Maximum atomic spin moment, lattice parameter b and density across crystals of space group Pmm2 that contain bromine, calculated values

For 10 crystals of space group Pmm2 that contain bromine I calculated the maximum atomic spin moment, lattice parameter b and density with rev-vdW-DF2 in VASP. The results are in the table that follows. Unlike the calculated columns, the mean atomic mass needs nothing beyond the formula.

```
crystal	mean atomic mass (u)	max. spin moment of an atom (μB)	b (Å)	density (g/cm³)
CrBiS2Br2	81	3.0	5.17	5.02
TiMnSe2Br2	70	3.9	5.16	4.91
Cr2TeBr2O	68	3.5	5.60	4.71
Cr2SeBr2O	60	3.1	4.79	4.82
CrGaS2Br2	58	2.8	4.82	4.21
TiMnS2Br2	54	3.7	4.84	4.15
Ni2SBr2O	54	0.4	4.27	4.87
Cr2SBr2O	52	3.0	4.43	4.28
TiNiBr2O2	50	1.4	3.85	4.67
TiMnBr2O2	49	4.3	3.79	4.37
```

- I see a tendency for the lattice parameter b to follow the mean atomic mass: where the mean atomic mass is higher, the lattice parameter b is mostly larger too.
- Not every crystal fits. Compared with TiMnS2Br2, Cr2SeBr2O has a higher mean atomic mass (60 u versus 54 u) but a smaller lattice parameter b (4.79 Å versus 4.84 Å).
- I see a steady increase of the lattice parameter b in Cr2SBr2O 4.43 Å, Cr2SeBr2O 4.79 Å, Cr2TeBr2O 5.60 Å, where one element moves down its group from one crystal to the next.
- No crystal in the table exceeds Cr2TeBr2O in lattice parameter b (5.60 Å), and none falls below TiMnBr2O2 (3.79 Å).

I cannot judge from these calculations whether each of these crystals can be made. Some exist only as calculated structures on paper.